Listed here are the formation energy, density and lattice parameter a of 16 crystals of space group Pm-3m that contain nitrogen, as obtained from PBEsol calculations run in GPAW. The mean atomic mass in the table is not a result of the calculations. It follows directly from the formula.

```
crystal	formation energy (eV/atom)	density (g/cm³)	a (Å)	mean atomic mass (u)
Ca3NF3	-2.855	3.0	4.75	27
ZrHf3N4	-1.912	12.3	4.52	85
Hf3TiN4	-1.874	12.0	4.45	80
Hf3NbN4	-1.713	12.7	4.47	86
Hf3CrN4	-1.549	12.2	4.45	80
HfNb3N4	-1.371	10.0	4.41	64
Hf4C3N	-1.276	13.1	4.59	96
Y3InN	-1.141	6.1	4.75	79
Ca3GeN	-0.785	3.2	4.77	41
Ca3TlN	-0.706	4.8	4.88	68
V4N	-0.521	6.1	3.90	44
ScIn3N4	-0.347	7.6	4.60	56
HfIn3N4	-0.204	9.5	4.65	72
Co3InN	-0.130	9.3	3.80	61
In4As3N	0.270	7.1	5.46	87
In4AsN3	0.502	7.8	4.97	72
```

As a rule, the mean atomic mass is higher where the density is higher, though the rule is not strict. Compare HfNb3N4 with In4As3N. The density of HfNb3N4 is higher (10.0 g/cm³ against 7.1 g/cm³), while its mean atomic mass is lower (64 u against 87 u), contrary to the tendency. Density equals mean atomic mass over volume per atom. The atoms of In4As3N are heavier than those of HfNb3N4, yet each occupies more room (20.4 Å³ against 10.7 Å³), and this is why In4As3N ends up the less dense of the two. The density ranges from 3.0 g/cm³ for Ca3NF3 to 13.1 g/cm³ for Hf4C3N.